### Results for cadmium-doped crystals that contain ruthenium: density of states near the Fermi level, distance to the site's neighbours and change in volume per atom

For 6 cadmium-doped crystals that contain ruthenium, the density of states near the Fermi level, distance to the site's neighbours and change in volume per atom were calculated with PBEsol using VASP, and the results are given below.

```
crystal,crystal structure,defect,DOS within 0.4 eV of the Fermi level (states/eV per atom),mean distance to neighbours (Å),change in volume (%)
RuBiO3,R3c,"Cd-doped, cell of 30 atoms",0.624,2.50,-0.675
Al4CuRu,R-3m,"Cd-doped, cell of 24 atoms",0.403,2.61,1.379
AlRu,CsCl type,"Cd-doped, cell of 32 atoms",0.807,2.64,1.455
Al2CuRu,P4/mmm,"Cd-doped, cell of 32 atoms",0.389,2.65,1.496
Al2NiAgRu,I4mm,"Cd-doped, cell of 25 atoms",0.387,2.86,0.974
Al4RuMo,Cmmm,"Cd-doped, cell of 36 atoms",0.821,2.91,1.063
```

In this table, change in volume per atom and density of states near the Fermi level show no clear relation.